### Crystals that contain palladium: formation energy and mean nearest-neighbour distance

The formation energy and mean nearest-neighbour distance shown for these 10 crystals that contain palladium come from r2SCAN calculations run in VASP. No calculation is needed for the mean atomic mass, which the formula fixes.

```
crystal               formation energy (eV/atom)  mean nearest-neighbour distance (Å)  mean atomic mass (u)
La3Pd2 (R-3)                               -0.69                               3.0080                125.91
Li2PdI6 (I4/mmm)                           -0.64                               2.9570                 97.97
Ba2Pd4Bi3As (I4mm)                         -0.62                               2.8322                140.22
SrCaPd8Sn4 (I422)                          -0.68                               2.7678                103.85
ScPdP (half-Heusler)                       -1.13                               2.5883                 60.78
PdWSi (Cm)                                 -0.06                               2.5205                106.12
NiPdSi2 (Pmm2)                             -0.39                               2.3542                 55.32
Pd2B (I4/mcm)                              -0.08                               2.3296                 74.55
Pd3C (R-3c)                                 0.13                               2.0636                 82.82
Ni5Pd3B4 (Cm)                              -0.17                               2.0559                 54.66
```

As a rule, the mean nearest-neighbour distance is smaller where the formation energy is higher, with some exceptions. One exception is Li2PdI6. It has a higher formation energy than ScPdP, -0.64 eV/atom against -1.13 eV/atom, but a larger mean nearest-neighbour distance, 2.9570 Å against 2.5883 Å. The tendency also fails for PdWSi compared with Ni5Pd3B4. Although PdWSi has a higher formation energy, -0.06 eV/atom against -0.17 eV/atom, its mean nearest-neighbour distance is larger: 2.5205 Å against 2.0559 Å. Of the crystals listed, La3Pd2 has the largest mean nearest-neighbour distance, at 3.0080 Å, and Ni5Pd3B4 the smallest, at 2.0559 Å.